**Band gaps, crystals that contain fluorine**

Band gaps of 16 crystals that contain fluorine, from SCAN calculations in VASP 6.6.1. Before these calculations, all structures were relaxed with PBEsol. The mean atomic mass is not calculated but taken from the formula.

| crystal | structure | mean atomic mass (u) | band gap (eV) |
|---|---|---|---|
| AgF | rock salt | 63 | 0.0 |
| TiTl2F6 | P-3m1 | 63 | 4.1 |
| K2PbF4 | I4/mmm | 52 | 3.8 |
| AlTlF4 | I4/mcm | 51 | 4.6 |
| KBiF6 | P4_2/mcm | 45 | 3.7 |
| LiAgF | C2/m | 45 | 0.0 |
| CuSbF4 | Cmmm | 44 | 0.0 |
| RbCuF3 | cubic perovskite | 41 | 0.0 |
| RbCoF3 | cubic perovskite | 40 | 0.0 |
| BaSrCa2F8 | P2/m | 38 | 7.1 |
| NaIO2F2 | Cmcm | 37 | 4.5 |
| K2MnAgF6 | Fm-3m | 35 | 0.0 |
| KSbF6 | P4_2/mcm | 34 | 6.0 |
| CrF2 | P2_1/c | 30 | 1.8 |
| Li2AgF3 | P-3m1 | 30 | 2.5 |
| TiF3 | ReO3 type | 26 | 0.0 |

Crystals that contain silver (4 of them) average 0.6 eV in band gap, against 3.0 eV for the others. In this table, band gap does not follow mean atomic mass in any clear way.